For 9 point defects in crystals that contain aluminium, the maximum shift of a host atom, density of states near the Fermi level and defect formation energy were calculated with r2SCAN+rVV10, using the unnamed plane-wave code, and are collected in the table.

| crystal | crystal structure | defect | max. shift of a host atom (Å) | DOS within 0.4 eV of the Fermi level (states/eV per atom) | defect formation energy (eV) |
|---|---|---|---|---|---|
| TiAl6Mo | C2/m | O interstitial, cell of 25 atoms | 0.200 | 0.300 | -2.04 |
| Al2NiRu | Heusler | Ru-on-Ni antisite, cell of 32 atoms | 0.043 | 0.246 | -0.70 |
| Ti2Al2NiCu2Ir | P-4m2 | Ni-on-Cu antisite (site 2 of 2), cell of 32 atoms | 0.039 | 0.553 | -0.45 |
| Al4CoIr2 | R-3m | Al interstitial, cell of 29 atoms | 0.191 | 0.416 | -0.43 |
| Sc2AlSi2 | P4/mbm | B interstitial, cell of 31 atoms | 0.085 | 0.359 | 0.98 |
| AlCu | P4/mmm | H interstitial, cell of 33 atoms | 0.278 | 0.278 | 1.18 |
| AlFe3 | Fm-3m | Fe vacancy (next to 8 Fe), cell of 31 atoms | 0.161 | 0.676 | 1.36 |
| Al5Mo | R-3c | Al vacancy (next to 9 Al and 3 Mo), cell of 47 atoms | 0.125 | 0.190 | 1.42 |
| Al5Co4Pt | P4/mmm | Al vacancy (site 1 of 3), cell of 39 atoms | 0.084 | 0.384 | 3.83 |

The defect formation energy and the density of states near the Fermi level do not appear to be related in any clear way here. The defect formation energy is highest for the Al vacancy in Al5Co4Pt and lowest for the O interstitial in TiAl6Mo, with values of 3.83 eV and -2.04 eV respectively.

Defect energies are given for neutral defects, with atoms exchanged with the pure elements.